## Point defects in crystals that contain oxygen: change in volume per atom and distance to the site's neighbours

The table below lists the change in volume per atom and distance to the site's neighbours of 11 point defects in crystals that contain oxygen, as calculated with CHGNet 0.3.0 in the chgnet package.

\begin{tabular}{lrrrr}
\hline
crystal & crystal structure & defect & change in volume (\%) & mean distance to neighbours (Å) \\
\hline
V2In2S3O3 & C2 & 16.7\% Cl & 1.75 & 2.8298 \\
In3BiO6 & R3 & Ce-doped, cell of 30 atoms & 2.82 & 2.2902 \\
ZrHfO4 & P2\_1/m & 6.25\% F & 0.58 & 2.1764 \\
ZrHf3O8 & Pmm2 & 12.5\% N & 0.35 & 2.1485 \\
RuO2 & rutile & 12.5\% F & 2.17 & 2.1298 \\
Al2O3 & R-3c & Ir-doped, cell of 40 atoms & 1.88 & 2.0669 \\
MgZn7O8 & Amm2 & 6.25\% N & 0.28 & 1.9896 \\
ZnO & wurtzite & 5.56\% Mg & -0.08 & 1.9890 \\
BaSrTi2O6 & Amm2 & 8.33\% N & 0.69 & 1.9703 \\
YNbO4 & P2/c & Ti-doped, cell of 24 atoms & -0.88 & 1.9002 \\
Zn2CuAs2O8 & P-1 & 6.25\% N & -0.67 & 1.7477 \\
\hline
\end{tabular}

The change in volume per atom and the distance to the site's neighbours rise together in most cases, though not in every pair of crystals. Ir-doped Al2O3 departs from this tendency. Its change in volume per atom is larger than that of ZrHfO4 with 6.25% F (1.88 % against 0.58 %), yet its distance to the site's neighbours is smaller (2.0669 Å against 2.1764 Å). The comparison of RuO2 with 12.5% F with V2In2S3O3 with 16.7% Cl likewise departs from the trend. Here RuO2 with 12.5% F exhibits the larger change in volume per atom (2.17 % versus 1.75 %), yet its distance to the site's neighbours of 2.1298 Å is smaller than the 2.8298 Å found for V2In2S3O3 with 16.7% Cl. Of the crystals listed, Ce-doped In3BiO6 has the largest change in volume per atom, at 2.82 %, and Ti-doped YNbO4 the smallest change in volume per atom, at -0.88 %. A mean change in volume per atom of -0.16 % is found for the 3 crystals that contain zinc, as against 1.17 % for the rest of the table.